Calculated with r2SCAN in GPAW, the formation energy, minimum optical phonon frequency, band gap and volume per atom of 18 crystals of three elements are collected in the table below.

| crystal | structure | formation energy (eV/atom) | min. optical phonon at Γ (cm⁻¹) | band gap (eV) | volume per atom (Å³) |
|---|---|---|---|---|---|
| Ga2InSb3 | P3m1 | -0.2159 | 35.38 | 0.00 | 30.831 |
| InSnTe2 | P4/mmm | -0.3103 | 33.44 | 0.00 | 31.078 |
| CoNiSi4 | P4/mmm | -0.4169 | 191.38 | 0.00 | 12.741 |
| ZrCoBi | half-Heusler | -0.4514 | 177.16 | 1.15 | 19.701 |
| NiIrSi4 | P4/mmm | -0.4563 | 133.43 | 0.00 | 14.179 |
| Sn2PbSe3 | P-3m1 | -0.4909 | -42.15 | 0.00 | 27.900 |
| BaGa2H2 | P-3m1 | -0.5249 | 97.49 | 0.00 | 17.635 |
| RbLi2Sb | Heusler | -0.5427 | 90.90 | 1.56 | 25.464 |
| LiAgS | half-Heusler | -0.6038 | 138.39 | 0.68 | 17.856 |
| NaLi2P | Heusler | -0.6580 | 188.48 | 1.94 | 15.210 |
| InTlSe2 | I4/mcm | -0.6686 | 12.03 | 0.97 | 28.640 |
| Lu3InC | Pm-3m | -0.7460 | 89.06 | 0.00 | 21.479 |
| SrCd2As2 | P-3m1 | -0.7833 | 61.32 | 0.66 | 25.830 |
| CrCuS2 | R3m | -0.7892 | 80.50 | 0.50 | 16.407 |
| LuNi2Si2 | I4/mmm | -0.8432 | 137.97 | 0.00 | 14.301 |
| CaAgAs | P-62m | -0.8964 | 75.93 | 0.00 | 21.457 |
| ZrCoAs | half-Heusler | -0.9164 | 220.33 | 1.38 | 16.305 |
| ZrSiS | P4/nmm | -1.3830 | 131.13 | 0.00 | 17.085 |

At the top of the minimum optical phonon frequency range sits ZrCoAs with 220.33 cm⁻¹. At the bottom is Sn2PbSe3 with -42.15 cm⁻¹. By and large, minimum optical phonon frequency decreases as volume per atom increases across these crystals. Compare ZrCoBi with CrCuS2. The volume per atom of ZrCoBi is larger (19.701 Å³ against 16.407 Å³), yet its minimum optical phonon frequency (177.16 cm⁻¹) is higher than that of CrCuS2 (80.50 cm⁻¹). Splitting the table, the 3 crystals that contain cobalt average 196.29 cm⁻¹ in minimum optical phonon frequency, while the remaining ones average 84.22 cm⁻¹. With a volume per atom of 16.407 Å³ for CrCuS2 and 16.305 Å³ for ZrCoAs, the two are close in volume per atom. Their minimum optical phonon frequencies, 80.50 cm⁻¹ and 220.33 cm⁻¹, are not.

Negative entries in the phonon frequency table denote imaginary frequencies. Any such entry means the structure is not stable in this form.